### Crystals that contain potassium: Poisson's ratio and formation energy

Below are the Poisson's ratio and formation energy of 8 crystals that contain potassium, as calculated using SevenNet-0 in SevenNet.

```json
[
  {"crystal": "KBiTe2 (R-3m)", "Poisson's ratio": 0.304, "formation energy (eV/atom)": -0.659},
  {"crystal": "KSrFe4As4 (C2/m)", "Poisson's ratio": 0.298, "formation energy (eV/atom)": -0.445},
  {"crystal": "KNaGa2O4 (P1)", "Poisson's ratio": 0.312, "formation energy (eV/atom)": -1.753},
  {"crystal": "KAuSeO6 (P312)", "Poisson's ratio": 0.332, "formation energy (eV/atom)": -0.559},
  {"crystal": "CsKGaAgF6 (F-43m)", "Poisson's ratio": 0.409, "formation energy (eV/atom)": -2.422},
  {"crystal": "KMnH3 (cubic perovskite)", "Poisson's ratio": 0.253, "formation energy (eV/atom)": -0.046},
  {"crystal": "K2Al2TeSO2 (Pmm2)", "Poisson's ratio": 0.390, "formation energy (eV/atom)": -1.520},
  {"crystal": "ThK2F6 (P-62m)", "Poisson's ratio": 0.318, "formation energy (eV/atom)": -3.598}
]
```

Broadly, Poisson's ratio and formation energy move in opposite directions: where the Poisson's ratio is higher, the formation energy is usually lower. KAuSeO6 and KNaGa2O4 are an exception: the Poisson's ratio of KAuSeO6 is higher (0.332 against 0.312), but its formation energy of -0.559 eV/atom is higher than that of KNaGa2O4 (-1.753 eV/atom). The comparison of K2Al2TeSO2 with ThK2F6 also runs counter to the pattern. The Poisson's ratio is higher for K2Al2TeSO2 (0.390 against 0.318), whereas the formation energy of K2Al2TeSO2 is higher (-1.520 eV/atom against -3.598 eV/atom).

Whether each of these crystals can actually be prepared is not shown by such calculations, and some of them are purely hypothetical.